Maximum gap near the Fermi level and change in volume per atom of point defects in crystals that contain nitrogen

This table gives maximum gap near the Fermi level and change in volume per atom for 15 point defects in crystals that contain nitrogen, all values calculated with PBEsol in VASP 6.6.1.

| crystal | crystal structure | defect | max. gap near the Fermi level (eV) | change in volume (%) |
|---|---|---|---|---|
| YSc5GaN7 | Cm | 7.14% S | 0.21 | 3.181 |
| YGa4InN6 | P3m1 | O-doped, cell of 36 atoms | 0.38 | 0.962 |
| B3PN2 | Cm | C-doped, cell of 36 atoms | 0.61 | 0.028 |
| Sc5InN6 | P-3m1 | Cd-doped, cell of 36 atoms | 0.85 | 0.999 |
| Sc3InN4 | P2/c | Hg-doped, cell of 32 atoms | 0.87 | 0.609 |
| Sc2Al3GaN6 | Amm2 | 8.33% C | 1.27 | 1.102 |
| Ge2SnN4 | P2_1/m | Si-doped, cell of 28 atoms | 1.30 | -1.444 |
| AlGaInN3 | Imm2 | Si-doped, cell of 30 atoms | 1.53 | -2.521 |
| ZrCdN2 | R-3m | O-doped, cell of 28 atoms | 1.76 | 0.511 |
| Zn2SiGeN4 | Pc | 12.5% S | 1.77 | 8.989 |
| Mg3MoN4 | Pmn2_1 | P-doped, cell of 32 atoms | 2.26 | 4.005 |
| SrSi6N8 | Imm2 | O-doped, cell of 30 atoms | 2.33 | -0.043 |
| Al3InB2N6 | P1 | 5.56% O | 2.36 | 0.539 |
| Si3N4 | P6_3/m | 16.7% In | 3.21 | 8.396 |
| Si5GeN8 | I-4 | 10% Al | 3.25 | 1.459 |

The table shows no clear relation between change in volume per atom and maximum gap near the Fermi level. YSc5GaN7 with 7.14% S has the smallest maximum gap near the Fermi level (0.21 eV), and Si5GeN8 with 10% Al the largest (3.25 eV).